Table of minimum direct gaps for crystals of space group R3

For 10 crystals of space group R3 we computed the minimum direct gaps at the GLLB-SC level in GPAW. The results are given in the following table. The geometries come from an earlier relaxation with PBEsol. The mean atomic mass is not a calculated result. It follows directly from the formula.

```
crystal       minimum direct gap (eV)  mean atomic mass (u)
LiPb2BiO6                         1.9                 72.63
Cu6Hg3As4S12                      1.2                 66.70
Hf3Ge3N8                          2.7                 61.82
AlInSn2O6                         2.7                 47.52
AlGa2InS6                         2.3                 47.36
AlIn3O6                           3.9                 46.74
Ga3InO6                           4.3                 42.00
AlInO3                            4.9                 37.96
Zr3Si3N8                          4.6                 33.57
Ti3Si3N8                          3.2                 24.28
```

Looking at the minimum direct gap, AlInO3 comes out on top with 4.9 eV, and Cu6Hg3As4S12 comes last with 1.2 eV. The minimum direct gap and the mean atomic mass mostly move in opposite directions here. A crystal with a larger minimum direct gap usually has a lower mean atomic mass. One exception is Ga3InO6 compared with Ti3Si3N8: Ga3InO6 has the larger minimum direct gap of the two (4.3 eV against 3.2 eV), yet its mean atomic mass is higher (42.00 u against 24.28 u). These results do not tell us which of the crystals can be made. Some of them exist only on paper.